Calculated densities of states near the Fermi level of crystals of three elements

Values: densities of states near the Fermi level of 15 crystals of three elements, obtained from HSE06 calculations run in VASP. All structures had been relaxed with r2SCAN first. Unlike the other columns, the mean atomic mass is fixed by the formula.

\begin{tabular}{lrr}
\hline
crystal & mean atomic mass (u) & DOS within 0.2 eV of the Fermi level (states/eV per atom) \\
\hline
Ta6InSn (Pm-3) & 165 & 0.94 \\
Hf2PbC (P6\_3/mmc) & 144 & 0.28 \\
Hf2TlC (P6\_3/mmc) & 143 & 0.17 \\
CdPbP2 (P-4m2) & 95 & 0.02 \\
TaNbC (P3m1) & 95 & 0.20 \\
ScAuSi (P-6m2) & 90 & 0.18 \\
Na3SbTe4 (Cmmm) & 88 & 0.19 \\
LuGa5Co (P4/mmm) & 83 & 0.21 \\
Li3SbTe4 (Cmmm) & 82 & 0.17 \\
Y4ScAs5 (I4/m) & 78 & 0.06 \\
NbPbO3 (cubic perovskite) & 70 & 0.31 \\
TiPdSi (P-62m) & 61 & 0.34 \\
Cr2Mo2C3 (C2/m) & 47 & 0.44 \\
AlCo5Si4 (P4/mmm) & 43 & 0.11 \\
TiMoN2 (R-3m) & 43 & 0.34 \\
\hline
\end{tabular}

Of all entries, Ta6InSn has the highest density of states near the Fermi level, at 0.94 states/eV per atom, while CdPbP2 has the lowest, at 0.02 states/eV per atom. In this table, density of states near the Fermi level and mean atomic mass show no clear relation.